The table lists the calculated minimum direct gap and volume per atom of 8 crystals of space group R-3m, obtained with RPBE in VASP 6.6.1. Mean atomic masses are taken from the formulas, not from the calculations.

```json
[
  {"crystal": "Pb7Se3S4", "mean atomic mass (u)": 130, "minimum direct gap (eV)": 0.7, "volume per atom (Å³)": 29.39},
  {"crystal": "RbYS2", "mean atomic mass (u)": 60, "minimum direct gap (eV)": 3.1, "volume per atom (Å³)": 28.87},
  {"crystal": "KYS2", "mean atomic mass (u)": 48, "minimum direct gap (eV)": 3.2, "volume per atom (Å³)": 27.31},
  {"crystal": "YAgS2", "mean atomic mass (u)": 65, "minimum direct gap (eV)": 2.4, "volume per atom (Å³)": 22.55},
  {"crystal": "GeC", "mean atomic mass (u)": 42, "minimum direct gap (eV)": 1.5, "volume per atom (Å³)": 12.86},
  {"crystal": "ScInN2", "mean atomic mass (u)": 47, "minimum direct gap (eV)": 2.2, "volume per atom (Å³)": 12.57},
  {"crystal": "ScGaN2", "mean atomic mass (u)": 36, "minimum direct gap (eV)": 2.5, "volume per atom (Å³)": 10.89},
  {"crystal": "MgO2", "mean atomic mass (u)": 19, "minimum direct gap (eV)": 2.3, "volume per atom (Å³)": 10.66}
]
```

Pb7Se3S4 has the largest volume per atom in the table (29.39 Å³), and MgO2 has the smallest volume per atom (10.66 Å³). A larger volume per atom mostly goes with a higher mean atomic mass. One exception is RbYS2, whose volume per atom (28.87 Å³) is larger than that of YAgS2 (22.55 Å³) while its mean atomic mass (60 u) is lower than that of YAgS2 (65 u). The 4 crystals that contain sulfur have a mean volume per atom of 27.03 Å³, the others one of 11.75 Å³. The volume per atom of Pb7Se3S4 (29.39 Å³) is close to that of RbYS2 (28.87 Å³), whereas their mean atomic mass differs clearly, at 130 u and 60 u.